The table lists the maximum zone-centre phonon frequency without LO shift, minimum optical phonon frequency, formation energy and volume per atom of 7 crystals that contain aluminium, calculated with r2SCAN in the unnamed plane-wave code.

| crystal | structure | max. phonon at Γ, no LO shift (cm⁻¹) | min. optical phonon at Γ (cm⁻¹) | formation energy (eV/atom) | volume per atom (Å³) |
|---|---|---|---|---|---|
| Al2NiW | Heusler | 317.44 | 168.0 | −0.01 | 13.59 |
| TiTaAl6 | P4/mmm | 364.48 | 145.4 | −0.41 | 15.65 |
| AlGaIn2P4 | Cm | 428.34 | 60.7 | −0.49 | 22.91 |
| Be2AlCuS4 | I-42m | 565.55 | 127.4 | −1.09 | 16.35 |
| Al2CuRh | Heusler | 314.62 | 139.6 | −0.67 | 13.15 |
| AlCuPt2 | P3m1 | 371.19 | 50.7 | −0.36 | 14.19 |
| AlCo2W | P4/mmm | 368.91 | 154.9 | −0.19 | 12.00 |

At the two ends of the volume per atom range are AlGaIn2P4, with 22.91 Å³, and AlCo2W, with 12.00 Å³. The volume per atom and the maximum zone-centre phonon frequency without LO shift tend to rise together: where the volume per atom is larger, the maximum zone-centre phonon frequency without LO shift is usually higher. The tendency does not hold for Al2NiW and AlCo2W. With a volume per atom of 13.59 Å³ against 12.00 Å³, Al2NiW still has a maximum zone-centre phonon frequency without LO shift of 317.44 cm⁻¹, which is lower than the 368.91 cm⁻¹ of AlCo2W.